I calculated the density, volume per atom and net spin moment per atom of 16 crystals that contain gadolinium with r2SCAN, using VASP 6.6.1, and the values are collected in the table below.

```
crystal         structure  density (g/cm³)  volume per atom (Å³)  net moment per atom (μB)
LiGd            CsCl type             5.13                 26.60                       4.3
GdMg            CsCl type             5.37                 28.07                       4.0
GdCd            CsCl type             8.43                 26.57                       3.9
GdZn            CsCl type             8.03                 23.02                       3.8
GdIn            CsCl type             8.30                 27.22                       3.7
GdN           zinc blende             7.53                 18.89                       3.5
GdN             rock salt             9.25                 15.37                       3.5
Gd2BiN             P4/nmm             9.24                 24.16                       3.5
Gd2TeO2            I4/mmm             7.94                 19.82                       2.8
GdC2               I4/mmm             6.94                 14.47                       2.3
GdNiSb       half-Heusler             8.64                 21.62                       2.3
LaGdO3               P3m1             7.48                 15.28                       1.4
GdGaO3   cubic perovskite             8.20                 11.13                       1.4
GdInO3              P-3m1             8.04                 13.22                       1.4
GdRh3B              Pm-3m            10.70                 14.80                       1.3
GdGa3O6              C2/m             6.11                 12.56                       0.7
```

GdMg comes out on top in volume per atom at 28.07 Å³, while GdGaO3 sits at the bottom with 11.13 Å³. Where the volume per atom is larger, the net spin moment per atom is mostly larger as well. I'd point out GdNiSb and GdN (rock salt) as a counterexample. GdNiSb has a volume per atom of 21.62 Å³ and GdN (rock salt) one of 15.37 Å³, while their net spin moments per atom are 2.3 μB and 3.5 μB, so the net spin moment per atom of GdNiSb is smaller. For the 5 crystals that contain oxygen I get a mean volume per atom of 14.40 Å³, against 21.89 Å³ for all the others.